### Computed estimated Vickers hardness and longitudinal speed of sound of crystals that contain indium

For 14 crystals that contain indium, the table gives the estimated Vickers hardness and longitudinal speed of sound as calculated with r2SCAN+rVV10. The calculations were run in VASP 6.6.1.

| crystal | structure | estimated Vickers hardness (GPa) | longitudinal speed of sound (km/s) |
|---|---|---|---|
| InSb | wurtzite | 3.30 | 3.627 |
| InSb | zinc blende | 3.38 | 3.660 |
| GaIn3Sb4 | P-43m | 3.58 | 3.724 |
| InAlSb2 | P-4m2 | 4.02 | 4.169 |
| InAs | wurtzite | 4.25 | 4.171 |
| InAs | Pa-3 | 4.71 | 4.061 |
| In3AsP2 | P3m1 | 4.89 | 4.683 |
| In4AsP3 | P-43m | 4.92 | 4.720 |
| In4AsPN2 | P-42m | 5.24 | 4.818 |
| Al2In2SbP3 | Pm | 5.39 | 5.315 |
| GaIn3P4 | P-43m | 5.92 | 5.233 |
| Al2In2AsP3 | Pm | 5.98 | 5.702 |
| InBSbP | R3m | 7.38 | 5.221 |
| InN | wurtzite | 8.40 | 5.605 |

On the whole, the longitudinal speed of sound tends to be higher where the estimated Vickers hardness is higher. Compare InBSbP and Al2In2SbP3: the estimated Vickers hardness is higher for InBSbP (7.38 GPa, against 5.39 GPa), but the longitudinal speed of sound is lower (5.221 km/s, against 5.315 km/s).